### Crystals that contain aluminium and their computed minimum direct gap, formation energy and minimum optical phonon frequency

We computed minimum direct gap, formation energy and minimum optical phonon frequency with PBEsol in VASP for 10 crystals that contain aluminium, and the table gives the results.

```
crystal,minimum direct gap (eV),formation energy (eV/atom),min. optical phonon at Γ (cm⁻¹)
NbAlPb2O6 (P4/mmm),0.810,-2.25,-89.55
AlHgAsSe (R3m),0.219,-0.34,33.13
Al3InSb4 (I-42m),0.980,-0.10,52.33
Al8As5P3 (Amm2),1.296,-0.48,76.07
Al3BAsP3 (Pmm2),0.642,-0.30,79.15
TaAlO4 (Pbcn),3.351,-3.03,88.22
NaLiAl2O4 (C222_1),4.055,-2.69,90.51
AlGa3P4 (I-42m),1.504,-0.45,105.47
Sc2AlN3 (Imm2),2.457,-1.58,174.08
MgTiAl2O6 (R-3),3.387,-3.01,185.20
```

As a rule, crystals with a higher minimum optical phonon frequency here also have a larger minimum direct gap, though not every pair follows it. The tendency does not hold for Al3BAsP3 compared with Al3InSb4. Although the minimum optical phonon frequency of Al3BAsP3 is higher, at 79.15 cm⁻¹ against 52.33 cm⁻¹, its minimum direct gap of 0.642 eV is smaller than the 0.980 eV of Al3InSb4. Among the crystals that contain oxygen, 4 in number, the mean minimum direct gap is 2.901 eV. For the other crystals it is 1.183 eV. Whenever you see a negative value among the phonon frequencies here, read it as an imaginary frequency. That is the sign that the structure is unstable in this form.